**Calculated formation energy and degree of spin polarisation near the Fermi level of crystals that contain platinum**

The table below collects the formation energy and degree of spin polarisation near the Fermi level of 10 crystals that contain platinum, all of which were calculated with PBEsol in GPAW 26.7.0.

```
crystal      structure  formation energy (eV/atom)  degree of spin polarisation (%)
CoPt         CsCl type                        0.13                               82
FeCo2Pt           C2/m                        0.10                               73
Fe5Co4Pt        P4/mmm                       -0.04                               57
CoNiPt2             Cm                       -0.05                               55
Fe2Ni2PdPt3       Pmm2                       -0.14                               52
Fe5Ni3Pt2       P4/mmm                       -0.08                               47
Fe5Pt            P-3m1                        0.12                               33
Mn5Ni2Pt3       P4/mmm                       -0.09                               28
Al3FePt4          P3m1                       -0.52                               16
Fe6PtGe         P4/mmm                       -0.08                                8
```

The highest degree of spin polarisation near the Fermi level in the table is found for CoPt, namely 82 %, and the lowest for Fe6PtGe, namely 8 %. The formation energy and the degree of spin polarisation near the Fermi level broadly move together in this set, so that crystals with a higher formation energy mostly show a higher degree of spin polarisation near the Fermi level as well. The comparison between Fe5Pt and CoNiPt2 does not fit this picture. The formation energy of Fe5Pt is 0.12 eV/atom, higher than the -0.05 eV/atom of CoNiPt2, but the degree of spin polarisation near the Fermi level of Fe5Pt is lower, at 33 % compared with 55 %.